### Results for point defects in crystals that contain gallium: maximum gap near the Fermi level, substitution energy and distance to the site's neighbours

The table lists 11 point defects in crystals that contain gallium together with their maximum gap near the Fermi level, substitution energy and distance to the site's neighbours. All values were calculated with PBEsol in the unnamed code.

```
crystal     crystal structure                                                                defect  max. gap near the Fermi level (eV)  substitution energy (eV)  mean distance to neighbours (Å)
GaAl3N4                    Pm                                            Mg-doped, cell of 32 atoms                               3.342                       3.3                            2.044
Ga2O3                    C2/m                                            Rh-doped, cell of 30 atoms                               0.942                       3.1                            2.029
AlGa2SbP2                Imm2  Pb-doped, −2.25% biaxial strain in the (001) plane, cell of 30 atoms                               0.238                       1.9                            2.752
Ga5AsP4                    Cm                                            Sn-doped, cell of 30 atoms                               1.232                       1.7                            2.539
AlGa3O6                    Cm                                            In-doped, cell of 30 atoms                               2.363                       1.6                            2.014
ZnGaNO                 Pca2_1                                             P-doped, cell of 32 atoms                               1.055                       1.6                            2.231
Ga3AlAs4                P-4m2     Hg-doped, +1% biaxial strain in the (001) plane, cell of 32 atoms                               0.377                       1.4                            2.591
AlGa3As2P2                 Cm                                            Cd-doped, cell of 32 atoms                               0.955                       1.4                            2.545
AlGaInP3                 P3m1                                            Zn-doped, cell of 24 atoms                               1.132                       1.2                            2.363
GaAgTe2                 I-42d                                            Hg-doped, cell of 32 atoms                               0.227                       0.8                            2.786
AlGaIn4P6                  Cm                                            Mg-doped, cell of 48 atoms                               1.048                       0.2                            2.500
```

For most crystals here, the maximum gap near the Fermi level and the distance to the site's neighbours change in opposite directions. A larger maximum gap near the Fermi level usually comes with a smaller distance to the site's neighbours. Sn-doped Ga5AsP4 and Rh-doped Ga2O3 go against this tendency. Sn-doped Ga5AsP4 has the larger maximum gap near the Fermi level of the two (1.232 eV and 0.942 eV), but its distance to the site's neighbours of 2.539 Å is larger than that of Rh-doped Ga2O3, which is 2.029 Å.

Two points apply to the defects. They are neutral, and their energies are for exchange of atoms with the pure elements.